For this exercise we calculated the elastic constant C44, minimum direct gap and density of 6 crystals of space group P4mm with r2SCAN, using the unnamed code, and collected the results in the table. These results do not establish that each crystal can be made. Some of the structures here exist only on paper.

| crystal | C44 (GPa) | minimum direct gap (eV) | density (g/cm³) |
|---|---|---|---|
| HfTiPb2O6 | 34 | 3.34 | 9.0 |
| GeSnO2 | 23 | 2.38 | 5.8 |
| CaSnO2 | 2 | 2.24 | 4.4 |
| Ba2TiPbO6 | 79 | 1.95 | 7.2 |
| BaSnO2 | 39 | 1.67 | 6.4 |
| La2AsClF2 | 31 | 0.60 | 5.8 |

The elastic constant C44 ranges from 2 GPa for CaSnO2 to 79 GPa for Ba2TiPbO6. In most cases, the crystal with the higher density also has the higher elastic constant C44. HfTiPb2O6 and Ba2TiPbO6 go against this. The density is higher for HfTiPb2O6 (9.0 g/cm³) than for Ba2TiPbO6 (7.2 g/cm³), whereas the elastic constant C44 of HfTiPb2O6, 34 GPa, is lower than that of Ba2TiPbO6, 79 GPa. Averaged over the 3 crystals that contain tin, the elastic constant C44 is 21 GPa. For the remaining crystals the average is 48 GPa.